# Entropy at 298 K, formation energy, transverse speed of sound and lattice parameter a of crystals with the Heusler structure

Calculated entropy at 298 K, formation energy, transverse speed of sound and lattice parameter a for 10 crystals with the Heusler structure follow. Method: PBEsol, program: Quantum ESPRESSO 7.5.

| crystal | entropy at 298 K (J/(K·mol of atoms)) | formation energy (eV/atom) | transverse speed of sound (km/s) | a (Å) |
|---|---|---|---|---|
| TaAlFe2 | 23.36 | -0.4771 | 3.7 | 5.843 |
| Ga2IrRu | 32.96 | -0.4247 | 2.8 | 5.995 |
| Sc2ZnCd | 38.31 | -0.3341 | 2.7 | 6.796 |
| Sc2NiPd | 37.32 | -0.6809 | 2.6 | 6.399 |
| TiInCu2 | 35.46 | -0.1583 | 2.5 | 6.153 |
| YScCu2 | 40.97 | -0.2287 | 2.4 | 6.634 |
| YInPd2 | 43.67 | -0.8391 | 1.9 | 6.688 |
| Y2AgAu | 48.97 | -0.6115 | 1.9 | 7.124 |
| Y2TlAg | 49.09 | -0.4208 | 1.9 | 7.337 |
| HfAlAu2 | 46.93 | -0.5452 | 1.3 | 6.532 |

- Transverse speed of sound ranges from 1.3 km/s for HfAlAu2 to 3.7 km/s for TaAlFe2.
- A higher entropy at 298 K generally goes with a lower transverse speed of sound, though not in every case.
- Compare Sc2ZnCd and TiInCu2: entropy at 298 K is 38.31 J/(K·mol of atoms) and 35.46 J/(K·mol of atoms), transverse speed of sound is 2.7 km/s and 2.5 km/s. So Sc2ZnCd has the higher entropy at 298 K but the higher transverse speed of sound.
- Averaged over the 4 crystals that contain yttrium, transverse speed of sound is 2.0 km/s. Over the remaining crystals it is 2.6 km/s.